## Crystals of two elements: volume per atom, density, maximum zone-centre phonon frequency without LO shift and Fermi velocity

Calculations with RPBE in SIESTA gave the volume per atom, density, maximum zone-centre phonon frequency without LO shift and Fermi velocity of 13 crystals of two elements. The table shows the results.

| crystal | structure | volume per atom (Å³) | density (g/cm³) | max. phonon at Γ, no LO shift (cm⁻¹) | mean Fermi velocity (×10⁵ m/s) |
|---|---|---|---|---|---|
| Pt3W | I4/mmm | 15.70 | 20.34 | 169.7 | 4.10 |
| PdPt3 | Cu3Au type | 15.77 | 18.21 | 198.5 | 2.97 |
| TaRu | P4/mmm | 16.26 | 14.40 | 143.7 | 4.70 |
| Al2Re | CdI2 type | 14.76 | 9.01 | 382.3 | 7.95 |
| InAg | WC type | 22.42 | 8.25 | 138.1 | 11.23 |
| FeCo | CsCl type | 11.90 | 8.01 | 184.0 | 3.88 |
| Al2Pt | antifluorite | 18.00 | 7.66 | 280.8 | 9.82 |
| ZrH2 | I4/mmm | 9.37 | 5.51 | 1271.8 | 4.17 |
| Al2Mo | CdI2 type | 15.45 | 5.37 | 396.6 | 4.21 |
| CoSi2 | fluorite | 13.12 | 4.86 | 321.1 | 7.17 |
| Al2Co | CdI2 type | 13.22 | 4.73 | 382.1 | 5.24 |
| Al3Cu | C2/m | 15.32 | 3.92 | 349.0 | 11.12 |
| ScB2 | P6/mmm | 10.18 | 3.62 | 751.0 | 5.94 |

There is an inverse trend between the maximum zone-centre phonon frequency without LO shift and the volume per atom. Crystals with a higher maximum zone-centre phonon frequency without LO shift mostly show a smaller volume per atom. An exception is Al2Mo. Its maximum zone-centre phonon frequency without LO shift of 396.6 cm⁻¹ is higher than the 184.0 cm⁻¹ of FeCo. Its volume per atom of 15.45 Å³ is larger than the 11.90 Å³ of FeCo. This is not the only exception. For Al2Pt and Pt3W, the maximum zone-centre phonon frequency without LO shift is 280.8 cm⁻¹ and 169.7 cm⁻¹, so Al2Pt has the higher maximum zone-centre phonon frequency without LO shift. The volume per atom is 18.00 Å³ for Al2Pt and 15.70 Å³ for Pt3W, so the volume per atom of Al2Pt is larger. In this table, the maximum zone-centre phonon frequency without LO shift of ZrH2 is the highest, at 1271.8 cm⁻¹. That of InAg is the lowest, at 138.1 cm⁻¹.